# Change in volume per atom, maximum gap near the Fermi level and substitution energy of indium-doped crystals that contain phosphorus

Here we collect 6 indium-doped crystals that contain phosphorus. For each, the change in volume per atom, maximum gap near the Fermi level and substitution energy were calculated with PBEsol, using the unnamed plane-wave code.

| crystal | crystal structure | defect | change in volume (%) | max. gap near the Fermi level (eV) | substitution energy (eV) |
|---|---|---|---|---|---|
| MgSiP2 | I-42d | In-doped, cell of 40 atoms | 0.0 | 1.15 | 1.62 |
| MgSnAsP | I2_12_12_1 | In-doped, cell of 40 atoms | 1.0 | 0.70 | 1.30 |
| GaP | R-3m | In-doped, cell of 52 atoms | 0.9 | 0.67 | 0.52 |
| GaAlP2 | R3m | In-doped, cell of 28 atoms | 1.4 | 0.61 | 0.51 |
| Ga5As4P | Cm | In-doped, cell of 30 atoms | 1.5 | 0.57 | 0.41 |
| Cd2AsP3 | C2 | In-doped, cell of 24 atoms | 1.2 | 0.33 | 0.44 |

- Crystals with a higher substitution energy mostly have a larger maximum gap near the Fermi level as well, although this is a tendency rather than a strict rule.
- An exception appears with In-doped Cd2AsP3 and In-doped Ga5As4P. The maximum gap near the Fermi level of In-doped Cd2AsP3 is smaller (0.33 eV, against 0.57 eV for In-doped Ga5As4P), even though In-doped Cd2AsP3 has the higher substitution energy (0.44 eV, against 0.41 eV).
- Among these crystals, In-doped MgSiP2 has the largest maximum gap near the Fermi level, at 1.15 eV, and In-doped Cd2AsP3 the smallest maximum gap near the Fermi level, at 0.33 eV.

The defect energies are for neutral defects, with atoms exchanged with the pure elements.